# Computed distance to the site's neighbours, change in volume per atom and substitution energy for mercury-doped crystals

The table below gives distance to the site's neighbours, change in volume per atom and substitution energy for 10 mercury-doped crystals. All values were obtained from PET-OMAD-S calculations carried out in UPET.

| crystal | crystal structure | defect | mean distance to neighbours (Å) | change in volume (%) | substitution energy (eV) |
|---|---|---|---|---|---|
| GaAlAs2 | P3m1 | Hg-doped, −0.8% biaxial strain in the (0001) plane, cell of 36 atoms | 2.58 | 0.66 | 1.56 |
| Al2Pt | antifluorite | Hg-doped, cell of 24 atoms | 2.68 | 1.73 | 1.56 |
| InPt7 | Fm-3m | Hg-doped, cell of 32 atoms | 2.81 | 0.13 | 1.40 |
| AlNi | R-3m | Hg-doped, cell of 32 atoms | 2.67 | 1.64 | 1.38 |
| CuH | wurtzite | Hg-doped, cell of 36 atoms | 2.16 | 2.67 | 0.97 |
| In2Pt | antifluorite | Hg-doped, cell of 24 atoms | 2.81 | -0.04 | 0.68 |
| In3Sb2P | P3m1 | Hg-doped, cell of 24 atoms | 2.75 | -0.54 | 0.65 |
| GaInSb2 | Cm | Hg-doped, cell of 24 atoms | 2.76 | -0.48 | 0.60 |
| InAs | rock salt | Hg-doped, cell of 32 atoms | 2.83 | -0.10 | 0.59 |
| ZrAl3 | I4/mmm | Hg-doped, cell of 36 atoms | 2.94 | 0.68 | 0.58 |

Of all entries, Hg-doped ZrAl3 shows the largest distance to the site's neighbours and Hg-doped CuH the smallest, at 2.94 Å and 2.16 Å respectively. As a rule, though not without exceptions, the crystals with the higher substitution energies show the smaller distances to the site's neighbours. An example that departs from the trend is Hg-doped Al2Pt. Its substitution energy of 1.56 eV lies above the 0.97 eV of Hg-doped CuH, yet its distance to the site's neighbours is larger: 2.68 Å against 2.16 Å. Averaged over the 5 crystals that contain indium, the distance to the site's neighbours is 2.79 Å. For the remaining crystals, the average is 2.61 Å. The defects are neutral, and their energies are given for atoms exchanged with the pure elements.